The table below lists bulk modulus and density of states near the Fermi level for 6 crystals that contain tantalum, calculated with PBEsol in Quantum ESPRESSO 7.5. Mean atomic mass is fixed by composition and is listed for reference, not as a result.

```
crystal  structure  mean atomic mass (u)  bulk modulus (GPa)  DOS within 0.2 eV of the Fermi level (states/eV per atom)
TaNbC2       P-3m1                 74.47                 303                                                      0.442
TaNbMo2    Heusler                116.44                 242                                                      0.588
TaNbMo2       Cmmm                116.44                 236                                                      0.665
TiTa3C4     P4/mmm                 79.85                 326                                                      0.324
ZrTaCN      P4/mmm                 74.55                 303                                                      0.319
TaGa2       P6/mmm                106.80                 149                                                      0.489
```

The highest density of states near the Fermi level in the table belongs to TaNbMo2 (Cmmm) (0.665 states/eV per atom), the lowest to ZrTaCN (0.319 states/eV per atom). Crystals with a higher density of states near the Fermi level tend to have a higher mean atomic mass as well, though not without exceptions. The tendency breaks for TaNbC2 and TiTa3C4. Although the density of states near the Fermi level of TaNbC2 (0.442 states/eV per atom) is higher than that of TiTa3C4 (0.324 states/eV per atom), the mean atomic mass of TaNbC2 (74.47 u) is lower than that of TiTa3C4 (79.85 u). 3 of the crystals contain carbon. Their mean density of states near the Fermi level is 0.362 states/eV per atom, compared with 0.581 states/eV per atom for the rest.